Formation energy and transverse speed of sound across crystals that contain potassium

Values for formation energy and transverse speed of sound of 14 crystals that contain potassium come from MACE-MPA-0 calculations run in MACE.

| crystal | structure | formation energy (eV/atom) | transverse speed of sound (km/s) |
|---|---|---|---|
| KMg9Co2 | P6/mmm | 0.1136 | 2.4 |
| KSb2 | cubic Laves | -0.2359 | 1.6 |
| K2AgBi | Cmcm | -0.3442 | 1.4 |
| K4ZnAsP | R3m | -0.4269 | 1.9 |
| RbK3SeS4 | R3m | -0.6734 | 1.7 |
| Rb3KSeS4 | R3m | -0.6739 | 1.5 |
| KLiTa2S6 | Cmmm | -0.8858 | 2.8 |
| KGdTe2 | R-3m | -1.4478 | 1.8 |
| KSn2BiO6 | P4/mmm | -1.6081 | 3.2 |
| KLaSn2O6 | P4/mmm | -2.2705 | 3.7 |
| Rb2KTa2NbO9 | P3m1 | -2.6813 | 2.3 |
| KLiTa2O6 | Pmm2 | -2.8136 | 3.5 |
| KSrZrNbO6 | P4_2/mmc | -2.9857 | 4.3 |
| KScZr2O6 | Amm2 | -3.1448 | 2.7 |

The transverse speed of sound and the formation energy tend to move in opposite directions: higher transverse speed of sound, lower formation energy. KMg9Co2 and Rb3KSeS4 go against this: KMg9Co2 has the higher transverse speed of sound (2.4 km/s vs 1.5 km/s), yet its formation energy is higher (0.1136 eV/atom vs -0.6739 eV/atom). KMg9Co2 has the highest formation energy (0.1136 eV/atom), KScZr2O6 the lowest (-3.1448 eV/atom). Mean formation energy: -2.5840 eV/atom for the 6 crystals that contain oxygen, -0.5718 eV/atom for the others.

Keep in mind that this type of calculation doesn't establish that every crystal listed can be made. Some are hypothetical.